### Computed transverse speed of sound and minimum direct gap of selected crystals of space group I-4m2

The 13 crystals of space group I-4m2 in the following table were each treated with PBE in VASP, and the table shows the calculated transverse speed of sound and minimum direct gap.

| crystal | transverse speed of sound (km/s) | minimum direct gap (eV) |
|---|---|---|
| Cd5TeSe4 | 1.6 | 0.37 |
| Cd5Te2SeS2 | 1.7 | 0.40 |
| Cd3Te2S | 1.6 | 0.48 |
| Cd3TeS2 | 1.7 | 0.50 |
| Cd3Se2S | 1.7 | 0.62 |
| ZnCd2Te3 | 1.7 | 0.66 |
| Al2TlP3 | 3.0 | 1.04 |
| TiSi4C5 | 5.7 | 1.04 |
| Zn3TeS2 | 2.4 | 1.07 |
| GeSnO4 | 3.3 | 1.54 |
| Mg5Te2SeS2 | 2.2 | 1.92 |
| TiSnO4 | 3.1 | 2.63 |
| Hf2SiSnO8 | 2.9 | 3.35 |

As the minimum direct gap becomes larger, the transverse speed of sound mostly becomes higher too, with some exceptions. The trend does not hold everywhere. Compare Hf2SiSnO8 and TiSi4C5, with a minimum direct gap of 3.35 eV and 1.04 eV respectively. Although Hf2SiSnO8 has the larger minimum direct gap, its transverse speed of sound of 2.9 km/s is lower than the 5.7 km/s found for TiSi4C5. The mean transverse speed of sound is 1.7 km/s among the 6 crystals that contain cadmium and 3.2 km/s among the remainder.